Distance to the site's neighbours and density of states near the Fermi level across lead-doped crystals

Listed are 12 lead-doped crystals with their distance to the site's neighbours and density of states near the Fermi level, as calculated with PBE in VASP 6.6.1.

```
crystal     crystal structure                      defect  mean distance to neighbours (Å)  DOS within 0.4 eV of the Fermi level (states/eV per atom)
ZnAl                     R-3m  Pb-doped, cell of 32 atoms                             3.04                                                      0.324
Zr2AlAsTe2              P-4m2  Pb-doped, cell of 24 atoms                             2.96                                                      0.298
Nb                        bcc  Pb-doped, cell of 32 atoms                             2.96                                                      1.236
Ta2Al5Ag               P4/mmm  Pb-doped, cell of 32 atoms                             2.92                                                      0.392
GaInSbAs                 P3m1  Pb-doped, cell of 32 atoms                             2.87                                                      0.128
ScInCu2               Heusler  Pb-doped, cell of 32 atoms                             2.86                                                      0.344
Mo                        bcc  Pb-doped, cell of 32 atoms                             2.85                                                      0.636
Li2PtSb                 F-43m  Pb-doped, cell of 32 atoms                             2.82                                                      0.304
TiS                   WC type  Pb-doped, cell of 36 atoms                             2.71                                                      0.442
ZrHfCN                 P4/mmm  Pb-doped, cell of 32 atoms                             2.49                                                      0.226
TaNb2CN2                 P3m1  Pb-doped, cell of 24 atoms                             2.48                                                      0.367
TaNbC2                 P4/mmm  Pb-doped, cell of 32 atoms                             2.36                                                      0.351
```

No clear link between the distance to the site's neighbours and the density of states near the Fermi level appears here. The mean distance to the site's neighbours is 2.44 Å for the 3 crystals that contain carbon and 2.89 Å for the remainder.